## Table of defect formation energy and maximum shift of a host atom for oxygen interstitials

We calculated the defect formation energy and maximum shift of a host atom of 9 oxygen interstitials with MACE-MPA-0 in MACE. The results are collected in the table.

```
crystal  crystal structure                                                                      defect  defect formation energy (eV)  max. shift of a host atom (Å)
ZrZn             CsCl type                                            O interstitial, cell of 33 atoms                        -3.459                          0.448
ZnSe                 I-4m2   O interstitial, +1.2% biaxial strain in the (001) plane, cell of 33 atoms                         0.010                          0.748
Sn                 diamond                                            O interstitial, cell of 33 atoms                        -1.506                          0.378
Pt5Rh3              I4/mmm                                            O interstitial, cell of 33 atoms                         1.377                          0.290
InAlN2                R-3m  O interstitial, −0.5% biaxial strain in the (0001) plane, cell of 29 atoms                         1.171                          0.719
C                  diamond                                            O interstitial, cell of 55 atoms                         8.716                          0.453
MgGeO3                 R32                                            O interstitial, cell of 41 atoms                         2.093                          0.706
Si4GeC                P3m1                                            O interstitial, cell of 25 atoms                        -2.328                          0.475
YPtBi                  R3m   O interstitial, −1.5% biaxial strain in the (111) plane, cell of 25 atoms                        -1.732                          0.490
```

The defect formation energy does not follow the maximum shift of a host atom in any clear way here. In this set, the O interstitial in ZrZn has the lowest defect formation energy, -3.459 eV, and the O interstitial in C the highest, 8.716 eV. Only neutral defects are considered, and their energies assume exchange of atoms with the pure elements.